Densities of states near the Fermi level of crystals that contain vanadium from calculation

We calculated the densities of states near the Fermi level of 14 crystals that contain vanadium with TM as implemented in VASP, and the table that follows reports the values obtained. Before these calculations, the crystal structures had been relaxed with r2SCAN. The mean atomic mass in the table is not a result of the calculations but follows directly from the chemical formula.

| crystal | mean atomic mass (u) | DOS within 0.2 eV of the Fermi level (states/eV per atom) |
|---|---|---|
| VW3N5 (Cm) | 74.7 | 0.5 |
| Ta2Nb2VN5 (P-6m2) | 66.9 | 0.1 |
| Zr2Ta2VN5 (P-6m2) | 66.5 | 0.4 |
| V5Sn (Cmmm) | 62.2 | 0.9 |
| V5In (Cmmm) | 61.6 | 0.8 |
| V3Al2WC2 (P3m1) | 51.8 | 0.5 |
| V5Si (Cmmm) | 47.1 | 0.9 |
| V5Al (Cmmm) | 46.9 | 1.0 |
| Ti2VMoN2 (Imm2) | 45.1 | 0.7 |
| HfV2SiC4 (P3m1) | 44.6 | 0.6 |
| Nb3VN5 (Cm) | 44.4 | 0.3 |
| V3CN2 (Amm2) | 32.1 | 0.3 |
| TiVN2 (R-3m) | 31.7 | 0.6 |
| V2O3 (R-3c) | 30.0 | 0.6 |

No evident connection between the mean atomic mass and the density of states near the Fermi level can be read from the table. Within the table, V5Al has the highest density of states near the Fermi level, at 1.0 states/eV per atom, while Ta2Nb2VN5 has the lowest, at 0.1 states/eV per atom.

It should be kept in mind that such calculations cannot tell whether each of these crystals can be made, and several are known only on paper.